Below are calculated values of volume per atom and density for 12 elemental crystals. The calculations used r2SCAN in VASP.

| crystal | structure | volume per atom (Å³) | density (g/cm³) |
|---|---|---|---|
| Rb | fcc | 95.9 | 1.5 |
| K | P-1 | 78.1 | 0.8 |
| Ca | Cmcm | 43.6 | 1.5 |
| Br | P3_121 | 36.0 | 3.7 |
| Pb | R-3m | 33.1 | 10.4 |
| Tl | Pm-3m | 32.2 | 10.5 |
| Cl | Cmce | 27.8 | 2.1 |
| Sn | fcc | 27.4 | 7.2 |
| Ta | P3_121 | 18.6 | 16.2 |
| Au | Cmme | 18.0 | 18.2 |
| S | fcc | 16.1 | 3.3 |
| Os | hcp | 14.1 | 22.5 |

The volume per atom is largest for Rb, with 95.9 Å³. It is smallest for Os, with 14.1 Å³. The volume per atom tends to fall as the density rises. Some crystals do not follow this. Tl has a higher density than S, at 10.5 g/cm³ against 3.3 g/cm³. Yet its volume per atom is larger, at 32.2 Å³ against 16.1 Å³. Density is mean atomic mass over volume per atom. For Tl, the larger volume per atom is outweighed by heavier atoms. Their mean mass is 204.38 u, against 32.06 u for S. This makes Tl the denser crystal. Br and Cl form a further exception. Br has the higher density, 3.7 g/cm³ against 2.1 g/cm³, yet its volume per atom is larger, 36.0 Å³ against 27.8 Å³. Heavier atoms explain why Br is denser than Cl. The mean atomic mass is 79.90 u for Br and 35.45 u for Cl. This difference outweighs the larger volume per atom of Br. Density depends on nothing but these two quantities.